### Crystals that contain selenium and their calculated band gap and volume per atom

For 8 crystals that contain selenium, the band gap and volume per atom were calculated with PBE, using the unnamed code, and the results are collected in the table.

```
crystal	structure	band gap (eV)	volume per atom (Å³)
Zn2Se	I4_1/amd	0.00	18.96
Zr3W4Se	P4/mmm	0.00	18.57
Pb2Se	Pn-3m	0.00	46.84
Be2Se	Pnma	0.00	14.24
CaZrSe3	I4/mcm	0.38	26.66
PtSe2	P-1	0.86	26.41
Zn4Se3S	P3m1	1.23	22.69
ZnBe3Se4	Pmm2	2.53	18.78
```

For this set of crystals, knowing the band gap says little about the volume per atom. The 3 crystals that contain zinc have a mean band gap of 1.25 eV, the others one of 0.25 eV.